**Density, minimum optical phonon frequency, band gap and mean nearest-neighbour distance of crystals of four elements**

We ran LDA calculations in Quantum ESPRESSO for 7 crystals of four elements. The table shows the resulting density, minimum optical phonon frequency, band gap and mean nearest-neighbour distance.

```
crystal	structure	density (g/cm³)	min. optical phonon at Γ (cm⁻¹)	band gap (eV)	mean nearest-neighbour distance (Å)
TiAlCuIr	F-43m	10.2	110.98	0.0	2.5918
BaTi2PbO6	Fm-3m	7.4	-131.55	1.8	2.1205
BaZr2PbO6	Cm	7.3	-40.74	3.4	2.1395
NaTaSO2	P4/mmm	6.0	-147.40	1.3	2.2085
RbKSn2O3	R-3m	4.7	-95.12	0.8	2.2903
GaBAsN	P-6m2	4.6	31.66	0.5	1.8831
AlGaSbP	P3m1	4.4	60.59	0.3	2.4177
```

Where the minimum optical phonon frequency is higher, the band gap is usually smaller. Compare BaZr2PbO6 and NaTaSO2. BaZr2PbO6 has a higher minimum optical phonon frequency (-40.74 cm⁻¹, against -147.40 cm⁻¹ for NaTaSO2), but a larger band gap (3.4 eV, against 1.3 eV). Band gaps from LDA are usually smaller than measured ones. The densities here are likely slightly too high. LDA usually gives volumes slightly smaller than measured. Negative values in this table mark imaginary phonon frequencies. Where one appears, the structure is not stable in this form.